# Density and mean nearest-neighbour distance computed for a set of crystals that contain strontium

For 16 crystals that contain strontium, the density and mean nearest-neighbour distance were calculated with MACE-MPA-0 in MACE and are given in the table. The mean atomic mass follows from the chemical formula alone.

```
crystal	density (g/cm³)	mean atomic mass (u)	mean nearest-neighbour distance (Å)
Sr2MgB2O6 (C2/m)	4.064	28.8	1.67
Sr2CuSeO6 (I4/m)	5.641	41.4	2.02
SrRuO3 (Pnma)	6.266	47.3	2.12
Sr2MoO4 (I4/mmm)	5.378	47.9	2.15
SrCaTaFeO6 (F-43m)	5.974	46.0	2.16
Sr2NbBiO6 (I4/m)	6.186	57.3	2.18
Sr2FeO3F (P4/nmm)	4.833	42.6	2.19
BaSrPt2O6 (P-6m2)	7.645	71.1	2.21
Sr2LaHfO6 (Fm-3m)	5.818	58.9	2.29
SrCu4As2 (R-3m)	6.753	70.2	2.56
SrMg2P2 (P-3m1)	2.859	39.6	2.70
Sr2NbBiS6 (P4/mmm)	4.186	66.9	2.71
SrSi (Pnma)	3.477	57.9	2.86
SrCaSi (Pnma)	2.873	51.9	3.10
Sr3SnSe (P3m1)	3.850	92.1	3.23
BaSrAs (Imm2)	4.579	100.0	3.29
```

The largest mean nearest-neighbour distance in the table belongs to BaSrAs, at 3.29 Å, and the smallest to Sr2MgB2O6, at 1.67 Å. A higher mean atomic mass mostly goes with a larger mean nearest-neighbour distance in this table. BaSrPt2O6 has a higher mean atomic mass than SrCaSi, 71.1 u against 51.9 u. Its mean nearest-neighbour distance is nevertheless smaller, 2.21 Å against 3.10 Å.

The calculations say nothing about whether each crystal can actually be made. Several of them are hypothetical.